The table below lists the distance to the site's neighbours, maximum gap near the Fermi level and substitution energy of 11 silicon-doped crystals that contain nitrogen, all calculated with PBEsol in VASP 6.6.1.

| crystal | crystal structure | defect | mean distance to neighbours (Å) | max. gap near the Fermi level (eV) | substitution energy (eV) |
|---|---|---|---|---|---|
| Al5GaN6 | P3m1 | Si-doped, cell of 48 atoms | 2.208 | 0.41 | 6.561 |
| YSc3InN5 | R3m | Si-doped, cell of 30 atoms | 2.516 | 0.31 | 5.927 |
| AlN | P6_3/mmc | Si-doped, cell of 32 atoms | 1.879 | 2.52 | 3.122 |
| Al2InN3 | P3m1 | Si-doped, cell of 36 atoms | 1.808 | 0.34 | 1.399 |
| NaPN2 | I-42d | Si-doped, cell of 32 atoms | 1.722 | 4.65 | 0.843 |
| HfPN3 | Amm2 | Si-doped, cell of 30 atoms | 1.771 | 1.00 | -0.287 |
| Ga5InN6 | R3 | Si-doped, cell of 24 atoms | 1.778 | 1.31 | -0.301 |
| Y2ScInN4 | I-4m2 | Si-doped, cell of 32 atoms | 2.207 | 0.95 | -0.361 |
| YScGaN3 | P3m1 | Si-doped, cell of 24 atoms | 2.051 | 0.35 | -0.374 |
| Sc2GaN3 | P-3m1 | Si-doped, cell of 24 atoms | 2.017 | 0.44 | -0.691 |
| Ge3N4 | P6_3/m | Si-doped, cell of 28 atoms | 1.751 | 2.15 | -2.393 |

Broadly speaking, the crystals with a larger distance to the site's neighbours are those with a smaller maximum gap near the Fermi level, though the link is a tendency rather than a rule. Si-doped Y2ScInN4 and Si-doped Al2InN3 go against this tendency. Si-doped Y2ScInN4 has the larger distance to the site's neighbours (2.207 Å against 1.808 Å), yet its maximum gap near the Fermi level is larger: 0.95 eV against 0.34 eV. The same kind of reversal occurs for Si-doped AlN relative to Si-doped HfPN3. Here Si-doped AlN is the crystal with the larger distance to the site's neighbours, 1.879 Å as opposed to 1.771 Å, while its maximum gap near the Fermi level turns out to be larger than that of Si-doped HfPN3 (2.52 eV against 1.00 eV). Taking the 4 crystals that contain scandium as one group, we find a mean maximum gap near the Fermi level of 0.51 eV, and for all other crystals 1.77 eV. All defects considered here are neutral, and their energies are given for atoms exchanged with the pure elements.